Computed volume per atom and formation energy of crystals of space group Cm that contain sulfur

The table below lists the volume per atom and formation energy of 10 crystals of space group Cm that contain sulfur, all calculated with PBE+D3(BJ) in GPAW 26.7.0.

```
crystal     volume per atom (Å³)  formation energy (eV/atom)
Hf3Se2S4                   22.48                      −1.579
Ta2WS6                     18.14                      −1.104
TiMoS4                     17.31                      −1.086
ZrNbMo4S12                 17.77                      −1.084
Ta3TeS5                    20.64                      −1.023
Nb2PdSe3S3                 19.80                      −0.820
Si2Se3S                    26.17                      −0.464
Sn3Se4S2                   24.48                      −0.426
Bi4TeSeS4                  27.35                      −0.376
Ga4Te3SeS2                 23.49                      −0.279
```

There is a general tendency for the formation energy to increase along with the volume per atom, with some departures from it. One departure concerns Hf3Se2S4 and ZrNbMo4S12. The volume per atom is 22.48 Å³ for Hf3Se2S4 and 17.77 Å³ for ZrNbMo4S12, while the formation energy is −1.579 eV/atom and −1.084 eV/atom respectively, so the formation energy of Hf3Se2S4 is lower despite the larger volume per atom. A second departure is seen for Si2Se3S relative to Ga4Te3SeS2: the volume per atom of Si2Se3S is larger, 26.17 Å³ versus 23.49 Å³, whereas its formation energy is lower, −0.464 eV/atom versus −0.279 eV/atom.